# Density and volume per atom of crystals that contain molybdenum

Calculations with r2SCAN+D3(BJ) in VASP 6.6.1 give the density and volume per atom of the 8 crystals that contain molybdenum shown in the table. The mean atomic mass follows from the formula alone and is not computed.

```
crystal              mean atomic mass (u)  density (g/cm³)  volume per atom (Å³)
W3MoSeS7 (Pm)                        79.2             7.20                  18.3
MoO2 (R3m)                           42.6             6.30                  11.2
NbMoSe2S2 (P-6m2)                    68.5             5.72                  19.9
ZrMoS4 (R3m)                         52.6             4.39                  19.9
WMo2Te2Se2S2 (P3m1)                  94.8             7.26                  21.7
HfMo2O8 (C2/m)                       45.3             5.22                  14.4
ReMoS4 (C2/m)                        68.4             6.41                  17.7
HfMoS4 (P-6m2)                       67.1             5.62                  19.8
```

The volume per atom and the mean atomic mass tend to rise together: where the volume per atom is larger, the mean atomic mass is usually higher too. The trend does not hold for every pair. ZrMoS4 has the larger volume per atom (19.9 Å³ against 18.3 Å³), yet its mean atomic mass is lower than that of W3MoSeS7 (52.6 u against 79.2 u).